Computed density of states near the Fermi level and maximum shift of a host atom for point defects in crystals that contain aluminium

The 13 point defects in crystals that contain aluminium in the table were treated with r2SCAN in VASP, and their density of states near the Fermi level and maximum shift of a host atom are given as calculated.

```
crystal,crystal structure,defect,DOS within 0.4 eV of the Fermi level (states/eV per atom),max. shift of a host atom (Å)
TiAl3,C2/m,"Ti vacancy, cell of 23 atoms",0.578,0.06
BaAl9Fe2,P6/mmm,"Fe vacancy, cell of 23 atoms",0.403,0.09
MgAl2,I4/mmm,"Al-on-Mg antisite, cell of 27 atoms",0.379,0.04
Al3NiPtRh,P4mm,"Ni vacancy, cell of 23 atoms",0.361,0.04
Al3Cu3Ir2,P3m1,"Ir vacancy (next to 6 Al and 5 Cu), cell of 31 atoms",0.346,0.33
MnAlGe,P4/nmm,"Al-on-Ge antisite, cell of 24 atoms",0.345,0.04
Al2Cu,P-3m1,"C interstitial, cell of 28 atoms",0.279,0.11
Al2Rh,P4/mmm,"N interstitial, cell of 25 atoms",0.272,0.25
Al5Co2,P6_3/mmc,"Co vacancy (6-fold site), cell of 27 atoms",0.260,0.10
Al5Mo,P6_322,"Al vacancy (site 2 of 3), cell of 47 atoms",0.255,0.10
Al2AgPd,Heusler,"Al vacancy, cell of 31 atoms",0.235,0.15
Al3Pt2,P-3m1,"Pt-on-Al antisite (11-fold site), cell of 45 atoms",0.230,0.24
Al3In3As2N4,P3m1,"Al vacancy (site 3 of 3), cell of 35 atoms",0.104,0.36
```

Among these crystals, the density of states near the Fermi level is highest for the Ti vacancy in TiAl3 (0.578 states/eV per atom) and lowest for the Al vacancy in Al3In3As2N4 (0.104 states/eV per atom). Crystals with a higher density of states near the Fermi level tend to have a smaller maximum shift of a host atom. Compared with the Al vacancy in Al5Mo, the Ir vacancy in Al3Cu3Ir2 has a higher density of states near the Fermi level (0.346 states/eV per atom against 0.255 states/eV per atom) but a larger maximum shift of a host atom (0.33 Å against 0.10 Å), contrary to the trend. The Ir vacancy in Al3Cu3Ir2 and the Al-on-Ge antisite in MnAlGe have nearly the same density of states near the Fermi level, 0.346 states/eV per atom and 0.345 states/eV per atom, but clearly different values of maximum shift of a host atom, 0.33 Å and 0.04 Å.